For 11 films that contain boron we calculated the electron affinity, band gap and ionisation energy with HSE06@PBE in GPAW, and the results are in the table below. The crystal structures had been relaxed with r2SCAN before these calculations.

| crystal | crystal structure | film | electron affinity (eV) | band gap (eV) | ionisation energy (eV) |
|---|---|---|---|---|---|
| BSbO4(110) | I4_1/amd | 8.9 Å | 6.13 | 3.369 | 9.50 |
| LiBO2(010) | P2_1/c | 6.6 Å | 0.89 | 6.828 | 7.72 |
| GaB2N3(100) | Imm2 | 8.2 Å | 3.24 | 3.479 | 6.72 |
| Al2B3As5(100) | C2 | 8.2 Å | 3.63 | 1.246 | 4.87 |
| RbBSe3(001) | P2_1/c | 11.9 Å | 2.75 | 2.545 | 5.30 |
| Al2GaB3N6(10-10) | P31m | 12.8 Å | 2.09 | 3.732 | 5.83 |
| B4PN3(010) | Cm | 6.8 Å | 4.02 | 2.373 | 6.40 |
| BP(10-10) | wurtzite | 13.8 Å | 4.09 | 1.251 | 5.34 |
| B2PN(11-20) | R3m | 8.6 Å | 4.10 | 1.192 | 5.29 |
| AlGaBAs3(11-20) | P3m1 | 9.6 Å | 4.11 | 1.204 | 5.32 |
| GaBN2(11-20) | P3m1 | 5.7 Å | 2.88 | 3.118 | 6.00 |

There is a rough trend that the band gap is smaller where the electron affinity is larger. The trend breaks for BSbO4(110) and Al2B3As5(100). BSbO4(110) has an electron affinity of 6.13 eV and Al2B3As5(100) one of 3.63 eV, yet the band gap is 3.369 eV for BSbO4(110) and 1.246 eV for Al2B3As5(100), so larger for BSbO4(110).